# Crystals with the cubic perovskite structure: elastic constant C44, volume per atom and elastic constant C11

The table lists the elastic constant C44, volume per atom and elastic constant C11 of 13 crystals with the cubic perovskite structure, all calculated with PBE in VASP.

```
crystal  C44 (GPa)  volume per atom (Å³)  C11 (GPa)
RbGeBr3       8.36                34.536      48.94
CsMnF3       31.18                16.869      91.16
AlSbO3      126.27                10.581     319.30
CsHgF3       13.24                20.406      80.56
KCdF3        13.83                17.869     105.53
MgTiO3       71.04                11.287     333.06
CsTlI3        4.31                49.768      19.68
RbHgF3        9.58                19.798      85.20
SrZrO3       73.88                14.554     313.11
NaZnH3       34.10                10.007      75.67
RbCdF3       16.84                18.258     102.10
LiCdF3        6.77                17.226     113.78
KCoF3        30.73                13.846     101.79
```

Of all entries, CsTlI3 has the largest volume per atom, 49.768 Å³, and NaZnH3 the smallest, 10.007 Å³. The table shows a tendency for the elastic constant C44 to drop as the volume per atom rises. An exception appears between CsHgF3 (volume per atom 20.406 Å³, elastic constant C44 13.24 GPa) and LiCdF3 (volume per atom 17.226 Å³, elastic constant C44 6.77 GPa). The volume per atom is larger for CsHgF3, but its elastic constant C44 is higher.